## Young's modulus and elastic constant C12 in crystals that contain titanium from calculations

For 6 crystals that contain titanium, the Young's modulus and elastic constant C12 were calculated with PET-OMat-S. The calculations were done in UPET. The table shows the results.

| crystal | structure | Young's modulus (GPa) | C12 (GPa) |
|---|---|---|---|
| Ti7Nb2 | P-6m2 | 113.26 | 95 |
| TiMoCN | P4/mmm | 322.52 | 283 |
| Ti5Al10Mo | P4mm | 171.39 | 99 |
| SrTiNi2As2 | R3m | 106.83 | 54 |
| Ti2TaRu3 | P4/mmm | 236.36 | 135 |
| HfTiGe2 | R-3m | 90.92 | 70 |

When the Young's modulus is higher, the elastic constant C12 is usually higher too. One exception can be seen when SrTiNi2As2 is compared with HfTiGe2. SrTiNi2As2 has the higher Young's modulus, 106.83 GPa against 90.92 GPa. But its elastic constant C12 is lower, 54 GPa against 70 GPa. Among these crystals, the elastic constant C12 is highest for TiMoCN, with 283 GPa. It is lowest for SrTiNi2As2, with 54 GPa.